**Table of lattice parameter a, minimum direct gap and effective electron mass for crystals of space group F-43m that contain oxygen**

Calculated data: lattice parameter a, minimum direct gap and effective electron mass of 11 crystals of space group F-43m that contain oxygen. Method: PBEsol. Program: Quantum ESPRESSO 7.5.

```
crystal      a (Å)  minimum direct gap (eV)  electron mass (mₑ)
BeMoO4      7.7909                     4.25                3.95
NaCaHfNbO6  8.0229                     2.55                0.49
CaLiHfNbO6  8.0055                     2.56                0.49
KBaZrNbO6   8.1840                     2.30                0.48
KCaZrNbO6   8.0827                     2.37                0.47
KSrZrNbO6   8.1216                     2.35                0.47
SrTaSbO6    7.8753                     2.96                0.37
SrZrHfPbO6  8.2416                     3.13                0.37
TaPbSbO6    7.8955                     2.81                0.36
BaSrHfSnO6  8.2202                     4.04                0.35
BaMgZrTiO6  8.0246                     1.52                0.35
```

In this table, minimum direct gap and lattice parameter a show no clear relation. For KCaZrNbO6 2.37 eV, KSrZrNbO6 2.35 eV, KBaZrNbO6 2.30 eV, only one element differs, going down its group. Each step lowers the minimum direct gap.